## A table of volume per atom, formation energy and density for crystals that contain phosphorus

Using PET-OMAD-S in UPET 0.3.1, we calculated the volume per atom, formation energy and density of 9 crystals that contain phosphorus, and the results are listed below. The column for mean atomic mass is taken from the formula of each crystal, not from the calculations.

\begin{tabular}{lrrrr}
\hline
crystal & volume per atom (Å³) & formation energy (eV/atom) & density (g/cm³) & mean atomic mass (u) \\
\hline
Hg2P3Cl (C2/c) & 21.5 & -0.24 & 6.8 & 88 \\
Cd4Ge4As7P (R3m) & 25.3 & 0.04 & 5.3 & 81 \\
Li2PbAsP (P4mm) & 21.0 & -0.09 & 5.2 & 65 \\
Al2Ga2SbAsP2 (Cm) & 22.8 & -0.33 & 4.1 & 57 \\
Al3GaAs3P (Pm) & 22.2 & -0.43 & 3.8 & 51 \\
Ga2PN (Cm) & 15.4 & -0.28 & 5.0 & 46 \\
Al2In2PN3 (Pmm2) & 14.8 & -0.49 & 5.0 & 45 \\
Cu3PS4 (P2\_1) & 17.3 & -0.22 & 4.2 & 44 \\
Al4SbP3 (Pmm2) & 22.3 & -0.42 & 3.0 & 40 \\
\hline
\end{tabular}

The highest density in the table belongs to Hg2P3Cl (6.8 g/cm³). The lowest density belongs to Al4SbP3 (3.0 g/cm³). There is a general tendency for the mean atomic mass to be higher in crystals whose density is higher. Exceptions exist. Take Al2In2PN3: its density, 5.0 g/cm³, is higher than that of Al2Ga2SbAsP2, 4.1 g/cm³. Yet its mean atomic mass, 45 u, is lower than that of Al2Ga2SbAsP2, 57 u. The lower density of Al2Ga2SbAsP2 compared with Al2In2PN3 is explained by volume per atom. Its atoms occupy 22.8 Å³ each, against 14.8 Å³ in Al2In2PN3, which more than offsets their higher mass. Density is simply mean atomic mass over volume per atom. On average, the density is 4.0 g/cm³ for the 4 crystals that contain aluminium, and 5.3 g/cm³ for the others.